Calculated band gaps for 10 crystals that contain selenium. Method LDA, program GPAW. Crystal structures were relaxed with rev-vdW-DF2 before these calculations. Mean atomic mass: taken from the formula, not computed.

```
crystal            mean atomic mass (u)  band gap (eV)
MoTeSe (P6_3mc)                     101          0.627
ZnSnSe2 (R3m)                        86          0.548
CrAgP2Se6 (C2)                       70          0.463
ZrSeS (P3m1)                         67          0.391
CrWSe4 (P-6m2)                       92          0.322
HgPbSeS (P3m1)                      130          0.234
Cd2SeS (P4/mmm)                      84          0.000
Re2Se3S (Cm)                        107          0.000
Ti2Sn2Se7S (P3m1)                    77          0.000
VWTe3Se (P3m1)                      116          0.000
```

Mean band gap: 0.125 eV for the 5 crystals that contain sulfur, 0.392 eV for the others. Band gap and mean atomic mass show no consistent trend here.